We run GPAW with MS2 on 8 crystals that contain iridium and report their calculated density of states near the Fermi level, Fermi velocity, density and volume per atom in the table.

```
crystal  structure  DOS within 0.2 eV of the Fermi level (states/eV per atom)  mean Fermi velocity (×10⁵ m/s)  density (g/cm³)  volume per atom (Å³)
VIr         P4/mmm                                                        1.0                             4.6           14.913                  13.5
TiCo2Ir     P4/mmm                                                        0.8                             3.4           12.209                  12.2
CrIr        P4/mmm                                                        0.8                             4.8           15.924                  12.7
HfIr        P4/mmm                                                        0.7                             5.3           18.216                  16.9
TaIr        P4/mmm                                                        0.7                             6.5           19.919                  15.6
TaCo2Ir     P4/mmm                                                        0.5                             3.8           16.058                  12.7
Al2Ir       P4/mmm                                                        0.3                             8.4            8.062                  16.9
Li2GaIr      F-43m                                                        0.3                             8.3            8.770                  13.1
```

A larger volume per atom tends to go with a higher Fermi velocity in this set. An exception is HfIr, whose volume per atom of 16.9 Å³ is larger than that of Li2GaIr (13.1 Å³), while its Fermi velocity, 5.3 ×10⁵ m/s, is lower than that of Li2GaIr, 8.3 ×10⁵ m/s. At 8.4 ×10⁵ m/s, the Fermi velocity of Al2Ir exceeds that of every other crystal here, and at 3.4 ×10⁵ m/s, the Fermi velocity of TiCo2Ir falls below all the rest.